The table lists density of states near the Fermi level and work function for 17 films with (001) faces, all calculated with RPBE in VASP 6.6.1. All crystal structures had first been relaxed with PBE.

| crystal | crystal structure | film | DOS within 0.2 eV of the Fermi level (states/eV per atom) | work function (eV) |
|---|---|---|---|---|
| LaNiBN(001) | P4/nmm | 14.9 Å | 0.555 | 2.08 |
| TiSi2(001) | Fddd | 8.6 Å | 0.771 | 3.55 |
| TiSiGe(001) | C2/c | 8.7 Å | 0.740 | 3.68 |
| Ta2WSi6(001) | – | 13 Å, Ta at the surface | 0.578 | 3.95 |
| W(001) | bcc | 14.3 Å | 0.815 | 3.99 |
| Ag(001) | – | 10 Å, Ag at the surface | 0.260 | 3.99 |
| ScSb(001) | rock salt | 8.8 Å | 0.164 | 4.00 |
| Cu2Au3(001) | – | 10 Å, Cu at the surface | 0.312 | 4.02 |
| Cu2Ag3(001) | – | 10 Å, Cu at the surface | 0.283 | 4.12 |
| VW2Si6(001) | Fmmm | 20.4 Å | 0.462 | 4.21 |
| CoCu2(001) | I4/mmm | 16.9 Å | 0.853 | 4.37 |
| RhSi(001) | P2_1/c | 10.2 Å | 0.327 | 4.48 |
| VO2(001) | P4_2/mnm | 5.7 Å | 0.493 | 4.75 |
| Ag3Au2(001) | – | 10 Å, Au at the surface | 0.277 | 4.77 |
| Au(001) | – | 10 Å, Au at the surface | 0.311 | 4.89 |
| PdSe2(001) | Pa-3 | 6.3 Å | 0.239 | 5.00 |
| Ag3Ir2(001) | – | 10 Å, Ir at the surface | 1.038 | 5.44 |

In this table the work function and the density of states near the Fermi level show no clear relation.